# Calculated net spin moments per atom of crystals of space group P3m1

For 11 crystals of space group P3m1, the table gives net spin moments per atom. The values come from PBE calculations run in CP2K. The crystal structures were relaxed beforehand with rev-vdW-DF2. The column of mean atomic mass is taken from the formulas alone.

| crystal | net moment per atom (μB) | mean atomic mass (u) |
|---|---|---|
| Cr2PtTe4Se2 | 0.58 | 107.5 |
| Re4Te5Se3 | 0.22 | 135.0 |
| VSnTe3Se | 0.17 | 105.2 |
| ZrVSnSe6 | 0.13 | 81.6 |
| HfVSnSe6 | 0.13 | 91.3 |
| TiVSnSe6 | 0.12 | 76.8 |
| ZrReSnSe6 | 0.11 | 96.7 |
| TiSi5SnC5 | 0.02 | 30.6 |
| TiSi2SnC2 | 0.02 | 41.1 |
| NbMoTe2SeS | 0.00 | 92.5 |
| FeReSe2S2 | 0.00 | 77.4 |

As a rule, the entries with a larger net spin moment per atom are also those with a higher mean atomic mass. TiVSnSe6 and NbMoTe2SeS go against this: TiVSnSe6 has the larger net spin moment per atom of the two (0.12 μB against 0.00 μB), yet its mean atomic mass is lower, 76.8 u against 92.5 u.

Likewise, ZrVSnSe6 has a larger net spin moment per atom than ZrReSnSe6, 0.13 μB compared with 0.11 μB, while its mean atomic mass is lower, with 81.6 u for ZrVSnSe6 and 96.7 u for ZrReSnSe6. The mean net spin moment per atom is 0.24 μB among the 4 crystals that contain tellurium and 0.08 μB among the others.